# Calculated formation energy and band gap for crystals that contain oxygen

This table holds calculated formation energy and band gap for 14 crystals that contain oxygen. The method was vdW-DF-C09, and the program was SIESTA.

```
crystal,structure,formation energy (eV/atom),band gap (eV)
NaV2HO6,R3,-2.17,2.19
AgIO4,I-42m,0.03,0.00
LiTaO3,R3c,-2.94,3.70
Ba2SrNb3O9,Cmmm,-3.21,0.00
Ba3LaTaAl3O12,Amm2,-3.41,0.00
Mg2Zn2CdO5,Imm2,-2.00,0.98
Mg3VO4,Pm-3m,-2.68,0.61
Zn3CuO4,Pm-3m,-1.49,0.00
TaNbO5,Pm,-2.92,1.56
VWO4,P-6m2,-2.29,0.00
NbMnO4,I-4m2,-2.36,0.00
Ti2GeO6,C222,-2.66,3.76
NaGaO2,R-3m,-2.04,3.07
BaZrAl2O6,P4/mmm,-3.24,1.63
```

LiTaO3 and TaNbO5 have nearly the same formation energy, -2.94 eV/atom and -2.92 eV/atom, but clearly different band gaps, 3.70 eV and 1.56 eV. In these data, band gap does not follow formation energy in any clear way.